# Formation energy and mean nearest-neighbour distance of crystals of two elements

Using MACE-MPA-0 in MACE 0.3.16, we computed the formation energy and mean nearest-neighbour distance of 16 crystals of two elements. The table summarizes what came out.

\begin{tabular}{lrrr}
\hline
crystal & structure & formation energy (eV/atom) & mean nearest-neighbour distance (Å) \\
\hline
IrRu & Pmmn & -0.04 & 2.6873 \\
Al5Pt & P4/mmm & -0.32 & 2.7713 \\
NbW7 & Im-3m & -0.03 & 2.7645 \\
Zn4Cu & C2/m & -0.04 & 2.6221 \\
TlAs2 & P6/mmm & 0.27 & 3.0115 \\
GeO2 & rutile & -1.78 & 1.8992 \\
SnS2 & I-42d & -0.32 & 2.4275 \\
TiAl2 & I4\_1/amd & -0.43 & 2.7218 \\
ZrC & rock salt & -0.88 & 2.3646 \\
Nb2Te5 & Cmmm & -0.10 & 2.7136 \\
HfNb & C2/m & 0.04 & 2.8559 \\
Ni4Pd & R-3m & 0.07 & 2.4909 \\
CrCo & P4/mmm & 0.05 & 2.4668 \\
Ti5Co11 & P4mm & -0.23 & 2.4989 \\
VGa2 & P6\_422 & -0.13 & 2.6003 \\
Co4N & P-43m & 0.29 & 1.7516 \\
\hline
\end{tabular}

The highest formation energy in the table belongs to Co4N, and the lowest formation energy belongs to GeO2. In this table, formation energy and mean nearest-neighbour distance show no clear relation to each other.